For each of 8 crystals of space group I-4 that contain phosphorus, the shear modulus and elastic constant C44 given in the table were obtained from PET-OMAD-S calculations carried out with UPET 0.3.1.

| crystal | shear modulus (GPa) | C44 (GPa) |
|---|---|---|
| AlPSe4 | 12 | 22.6 |
| AlPS4 | 16 | 26.1 |
| GaPO4 | 22 | 28.7 |
| AlPO4 | 22 | 19.0 |
| AlIn4P5 | 32 | 42.5 |
| Cd2SiSnP4 | 32 | 42.6 |
| Zn2GeSnP4 | 41 | 53.4 |
| Al5AsP4 | 41 | 54.1 |

In the majority of cases, the crystals of higher elastic constant C44 are also those of higher shear modulus. One departure from the trend concerns AlPS4 and AlPO4. With 26.1 GPa against 19.0 GPa, AlPS4 has the higher elastic constant C44, but its shear modulus (16 GPa) is lower than that of AlPO4 (22 GPa). The elastic constant C44 ranges from 19.0 GPa for AlPO4 to 54.1 GPa for Al5AsP4. Moving down the group for the element that varies gives AlPO4 19.0 GPa, AlPS4 26.1 GPa, AlPSe4 22.6 GPa, a sequence in which the elastic constant C44 follows no single direction.